# How crystals of three elements compare in density of states near the Fermi level and Fermi velocity

Elk calculations at the AM05 level supplied the density of states near the Fermi level and Fermi velocity of the 12 crystals of three elements collected here. Before these calculations, the crystal structures were relaxed with PBE. Mean atomic masses are fixed by the formula alone and are not outputs of the calculations.

| crystal | DOS within 0.2 eV of the Fermi level (states/eV per atom) | mean Fermi velocity (×10⁵ m/s) | mean atomic mass (u) |
|---|---|---|---|
| Li2AgPb (F-43m) | 0.3 | 9.85 | 82.24 |
| InAuSn2 (P-3m1) | 0.4 | 9.03 | 137.30 |
| AlNi2Ge (Heusler) | 0.3 | 7.09 | 54.25 |
| ZrHfC2 (R-3m) | 0.2 | 5.81 | 73.43 |
| MnNi2Ge (Heusler) | 0.7 | 4.04 | 61.24 |
| ZrNbN2 (P4/mmm) | 0.5 | 8.29 | 53.04 |
| Ni2SeS (P-6m2) | 0.7 | 3.62 | 57.10 |
| TiVC2 (P4/mmm) | 0.4 | 4.26 | 30.71 |
| Al2CoNi (Pmm2) | 0.6 | 3.03 | 42.90 |
| AlFe2Mo (Heusler) | 0.9 | 1.76 | 58.66 |
| AlFe2W (Heusler) | 0.8 | 1.84 | 80.63 |
| AlInAu (half-Heusler) | 0.3 | 11.78 | 112.92 |

No other crystal in the table reaches the density of states near the Fermi level of AlFe2Mo, 0.9 states/eV per atom, and none falls below that of ZrHfC2, 0.2 states/eV per atom. Crystals with a higher Fermi velocity tend to have a lower density of states near the Fermi level. InAuSn2 and ZrHfC2 do not fit the pattern. The Fermi velocity of InAuSn2, 9.03 ×10⁵ m/s, is higher than that of ZrHfC2, 5.81 ×10⁵ m/s, but its density of states near the Fermi level is higher: 0.4 states/eV per atom versus 0.2 states/eV per atom.